The table holds maximum atomic spin moment and Fermi velocity for 8 crystals of space group R-3m. The values come from r2SCAN calculations run in VASP. The geometries come from a prior relaxation with PBEsol. Unlike the other columns, the mean atomic mass needs no calculation beyond the formula.

```
crystal  max. spin moment of an atom (μB)  mean Fermi velocity (×10⁵ m/s)  mean atomic mass (u)
Gd2PSe                               6.81                            6.29                106.11
NiPd                                 0.96                            4.83                 82.56
Gd2TeSe                              6.84                            3.97                130.27
Co2PtRh                              2.08                            3.67                103.96
Ni3Au                                0.84                            3.46                 93.26
MnFe3                                2.36                            3.29                 55.62
LiNiO2                               0.94                            1.80                 24.41
NaNiO2                               0.94                            1.50                 28.42
```

- The tendency is clear but not strict: a higher mean atomic mass usually means a higher Fermi velocity.
- An exception: Co2PtRh, with mean atomic mass 103.96 u, has a Fermi velocity of 3.67 ×10⁵ m/s, while NiPd, with mean atomic mass 82.56 u, has 4.83 ×10⁵ m/s. So Co2PtRh has the higher mean atomic mass, but its Fermi velocity is lower.
- Fermi velocity ranges from 1.50 ×10⁵ m/s for NaNiO2 to 6.29 ×10⁵ m/s for Gd2PSe.